Crystals that contain palladium: formation energy and bulk modulus

Calculated values of formation energy and bulk modulus are reported here for 8 crystals that contain palladium. All calculations used PBE as implemented in the unnamed plane-wave code. Some of these crystals exist only on paper, and calculations of this kind cannot show whether all of them can be made.

```
crystal         structure  formation energy (eV/atom)  bulk modulus (GPa)
KPd2As2            P4/mmm                       -0.40                  41
Pd2Si        antifluorite                       -0.62                 159
Zn4Ni2PdPt           Pmmm                       -0.39                 151
FePd3                Pmmm                       -0.08                 168
NiPd2IrGe2         P2_1/m                       -0.37                 163
Pd4Pt2Si2Ge          Amm2                       -0.60                 160
PdPtSiGe           Pmc2_1                       -0.51                 142
HfPdBi               I4mm                       -0.33                  85
```

The formation energy ranges from -0.62 eV/atom for Pd2Si to -0.08 eV/atom for FePd3. No clear relation between bulk modulus and formation energy is seen in this table. NiPd2IrGe2 and Pd4Pt2Si2Ge are nearly matched in bulk modulus, at 163 GPa and 160 GPa. Their formation energy values, -0.37 eV/atom and -0.60 eV/atom, are not.